**Computed electron affinity, ionisation energy and minimum direct gap across films with (110) faces that contain nitrogen**

We report the electron affinity, ionisation energy and minimum direct gap of 15 films with (110) faces that contain nitrogen. The values were obtained from r2SCAN calculations in VASP. The crystal structures had been relaxed beforehand with a different method, PBEsol.

| crystal | crystal structure | film | electron affinity (eV) | ionisation energy (eV) | minimum direct gap (eV) |
|---|---|---|---|---|---|
| Si2N2O(110) | Cmc2_1 | 9.4 Å | 2.74 | 7.0 | 4.423 |
| Ge2N2O(110) | Cmc2_1 | 19.7 Å | 4.33 | 6.9 | 2.662 |
| BN(110) | – | 8 Å, B at the surface | 3.78 | 6.8 | 3.721 |
| Al5B2N7(110) | – | 11 Å, B at the surface | 4.97 | 6.7 | 1.940 |
| Al5Ga2N7(110) | – | 11 Å, Ga at the surface | 3.30 | 6.2 | 3.042 |
| InAlN2(110) | I-42d | 10.0 Å | 4.13 | 5.5 | 1.580 |
| NaPN2(110) | I-42d | 10.5 Å | 2.07 | 5.4 | 3.663 |
| Sc3Al2N5(110) | C2/m | 11.6 Å | 3.88 | 4.8 | 1.024 |
| AlN(110) | rock salt | 22.9 Å | 3.11 | 4.7 | 1.627 |
| Sc2GaN3(110) | I4/mmm | 8.8 Å | 2.50 | 4.0 | 1.510 |
| ScInN2(110) | P4/mmm | 4.6 Å | 3.56 | 3.9 | 0.875 |
| Sc4AlN5(110) | I4/mmm | 6.6 Å | 2.79 | 3.7 | 0.885 |
| YScIn2N4(110) | – | 9 Å, Y at the surface | 3.05 | 3.3 | 0.405 |
| Y2Sc3N5(110) | I4/mmm | 4.7 Å | 2.23 | 3.1 | 0.859 |
| YScN2(110) | P4/mmm | 4.7 Å | 2.12 | 2.9 | 0.755 |

The minimum direct gap is largest for Si2N2O(110) and smallest for YScIn2N4(110). The minimum direct gap mostly increases with the ionisation energy, so a higher ionisation energy usually means a larger minimum direct gap.

A departure from this pattern appears for Al5B2N7(110) and NaPN2(110). The ionisation energy is higher for Al5B2N7(110) (6.7 eV) than for NaPN2(110) (5.4 eV), yet the minimum direct gap is smaller for Al5B2N7(110) (1.940 eV) than for NaPN2(110) (3.663 eV). Separating the 7 crystals that contain scandium from the rest gives mean minimum direct gap values of 0.902 eV and 2.832 eV, respectively. Si2N2O(110) and Ge2N2O(110) have nearly the same ionisation energy, 7.0 eV and 6.9 eV, but their minimum direct gap differs clearly, 4.423 eV against 2.662 eV.